Below are the heat capacity at 300 K and longitudinal speed of sound of 12 crystals with the rock-salt structure. None of these values is measured: each was calculated with LDA, using Quantum ESPRESSO.

```
crystal  isobaric heat capacity at 300 K (J/(K·mol of atoms))  longitudinal speed of sound (km/s)
SnSe                                                    25.30                                4.07
MgSe                                                    24.01                                5.50
MgS                                                     22.86                                7.62
CdO                                                     22.67                                5.22
BaO                                                     23.83                                4.74
MgO                                                     18.53                                9.78
LiCl                                                    24.02                                5.82
LiI                                                     25.59                                3.28
PbTe                                                    25.35                                3.22
SrTe                                                    24.87                                3.72
TiN                                                     18.35                               10.32
LaSe                                                    24.79                                4.42
```

There is a general tendency for the heat capacity at 300 K to fall as the longitudinal speed of sound rises: a higher longitudinal speed of sound mostly goes with a lower heat capacity at 300 K. Compare LiCl with CdO: LiCl has the higher longitudinal speed of sound (5.82 km/s against 5.22 km/s) but the higher heat capacity at 300 K (24.02 J/(K·mol of atoms) against 22.67 J/(K·mol of atoms)). For the 3 crystals that contain magnesium, the mean longitudinal speed of sound comes to 7.63 km/s. For all other crystals it is 4.98 km/s. Of the crystals in the table, TiN has the highest longitudinal speed of sound (10.32 km/s) and PbTe the lowest longitudinal speed of sound (3.22 km/s). The longitudinal speed of sound decreases steadily along the series MgO 9.78 km/s, MgS 7.62 km/s, MgSe 5.50 km/s, in which a single element is replaced by the next one down its group.